Results for films with (100) faces: density of states near the Fermi level and work function

I computed the density of states near the Fermi level and work function for 17 films with (100) faces with PBEsol, using SIESTA, and collect the results in the following table. The structures used here had already been relaxed with r2SCAN.

| crystal | crystal structure | film | DOS within 0.2 eV of the Fermi level (states/eV per atom) | work function (eV) |
|---|---|---|---|---|
| SiC(100) | Pmma | 7.5 Å | 0.3 | 4.601 |
| RuB2(100) | Pmmn | 7.1 Å | 0.3 | 4.889 |
| Al6CuRu2(100) | C2/m | 8.4 Å | 0.4 | 3.701 |
| TaPt3(100) | Pmmn | 6.8 Å | 0.4 | 5.045 |
| LaCuAuGe2(100) | I-4m2 | 4.3 Å | 0.4 | 3.928 |
| BaPtSi3(100) | I4mm | 11.0 Å | 0.4 | 3.283 |
| ZrPd7As2(100) | I4/mmm | 8.1 Å | 0.5 | 4.426 |
| Lu2Pd2Pb(100) | P4/mbm | 11.5 Å | 0.5 | 3.023 |
| KLaNb2O6(100) | I-42m | 5.6 Å | 0.5 | 2.713 |
| HfNiGe2(100) | Pmn2_1 | 3.9 Å | 0.5 | 4.800 |
| HfTiSi3Ge(100) | C2 | 6.5 Å | 0.6 | 4.023 |
| LaPd2Sb2(100) | P4/nmm | 4.6 Å | 0.6 | 4.175 |
| RuWO4(100) | Cmmm | 10.2 Å | 0.7 | 5.440 |
| WMo(100) | C2/m | 8.9 Å | 0.8 | 4.488 |
| Ru2Si(100) | Pnma | 7.9 Å | 0.8 | 4.335 |
| Cu2SiTe3(100) | Imm2 | 6.3 Å | 0.8 | 5.077 |
| YScSb(100) | P4/nmm | 8.6 Å | 1.2 | 2.889 |

Knowing the work function of a crystal in this table tells me little about its density of states near the Fermi level. Nearly the same work function does not mean the same density of states near the Fermi level here: TaPt3(100) has 5.045 eV and 0.4 states/eV per atom, Cu2SiTe3(100) has 5.077 eV and 0.8 states/eV per atom. The work function is largest for RuWO4(100), with 5.440 eV, and smallest for KLaNb2O6(100), with 2.713 eV.